## Density, volume per atom and maximum zone-centre phonon frequency without LO shift computed for a set of crystals of two elements

The values of density, volume per atom and maximum zone-centre phonon frequency without LO shift shown here for 14 crystals of two elements were obtained from calculations with MACE-MPA-0, run in MACE.

| crystal | density (g/cm³) | volume per atom (Å³) | max. phonon at Γ, no LO shift (cm⁻¹) |
|---|---|---|---|
| Ba4Sb3 (I-43d) | 4.99 | 43.483 | 98 |
| TmSb (rock salt) | 8.34 | 28.944 | 128 |
| In2Tl (P6/mmm) | 8.30 | 28.943 | 86 |
| ZrTe (WC type) | 7.75 | 23.439 | 189 |
| ScPt (CsCl type) | 11.14 | 17.895 | 147 |
| Ta4V (Fmmm) | 14.79 | 17.402 | 209 |
| Al7Pt (Pmmm) | 5.02 | 15.876 | 321 |
| TiSi (Pnma) | 4.28 | 14.720 | 402 |
| Al3Ni (I4/mmm) | 4.16 | 13.949 | 356 |
| NiGe (Pnma) | 7.95 | 13.716 | 251 |
| Zn2Be (Amm2) | 6.25 | 12.369 | 369 |
| Co3Pd (Cmmm) | 9.62 | 12.224 | 242 |
| V2O5 (Cmmm) | 3.61 | 11.967 | 623 |
| FeNi (CsCl type) | 8.10 | 11.747 | 199 |

Of all the entries, V2O5 reaches the highest maximum zone-centre phonon frequency without LO shift and In2Tl the lowest, with 623 cm⁻¹ and 86 cm⁻¹ respectively. As a rule, though not without exceptions, the volume per atom is smaller for crystals whose maximum zone-centre phonon frequency without LO shift is higher. The tendency does not hold for TiSi and FeNi. Although the maximum zone-centre phonon frequency without LO shift of TiSi is higher (402 cm⁻¹ compared with 199 cm⁻¹), its volume per atom of 14.720 Å³ is larger than the 11.747 Å³ of FeNi. Here, too, the tendency does not hold. For Al3Ni, the maximum zone-centre phonon frequency without LO shift is higher than for Co3Pd (356 cm⁻¹ and 242 cm⁻¹), whereas the volume per atom is larger (13.949 Å³ and 12.224 Å³).